## Table of maximum gap near the Fermi level and distance to the site's neighbours for point defects in crystals that contain gallium

This table covers 7 point defects in crystals that contain gallium. For each crystal it gives maximum gap near the Fermi level and distance to the site's neighbours. The values come from PBEsol calculations run in VASP.

| crystal | crystal structure | defect | max. gap near the Fermi level (eV) | mean distance to neighbours (Å) |
|---|---|---|---|---|
| Ga2In5P7 | Imm2 | Sn-doped, cell of 28 atoms | 0.545 | 2.578 |
| AgGaS2 | I-42d | 25% Cd | 0.652 | 2.553 |
| Al3Ga3As4P2 | P3m1 | In-doped, cell of 36 atoms | 0.924 | 2.566 |
| Al4Ga3As5P2 | Cm | 12.5% Sn | 1.094 | 2.638 |
| GaInO3 | R32 | Ge-doped, cell of 40 atoms | 1.357 | 1.961 |
| Al2Ga3InN6 | P-4m2 | Zn-doped, cell of 48 atoms | 1.499 | 2.023 |
| Al5GaN6 | P3m1 | 20% Si | 2.713 | 1.853 |

In this table, a larger maximum gap near the Fermi level tends to go with a smaller distance to the site's neighbours. The tendency has exceptions. Compare Al4Ga3As5P2 with 12.5% Sn with AgGaS2 with 25% Cd. The maximum gap near the Fermi level is 1.094 eV for Al4Ga3As5P2 with 12.5% Sn and 0.652 eV for AgGaS2 with 25% Cd, so it is larger for Al4Ga3As5P2 with 12.5% Sn. The distance to the site's neighbours is 2.638 Å for Al4Ga3As5P2 with 12.5% Sn and 2.553 Å for AgGaS2 with 25% Cd, which is larger for Al4Ga3As5P2 with 12.5% Sn. The 3 crystals that contain phosphorus have a mean distance to the site's neighbours of 2.594 Å. The other crystals have a mean distance to the site's neighbours of 2.098 Å. Of all crystals in the table, Al4Ga3As5P2 with 12.5% Sn has the largest distance to the site's neighbours, with 2.638 Å. Al5GaN6 with 20% Si has the smallest, with 1.853 Å.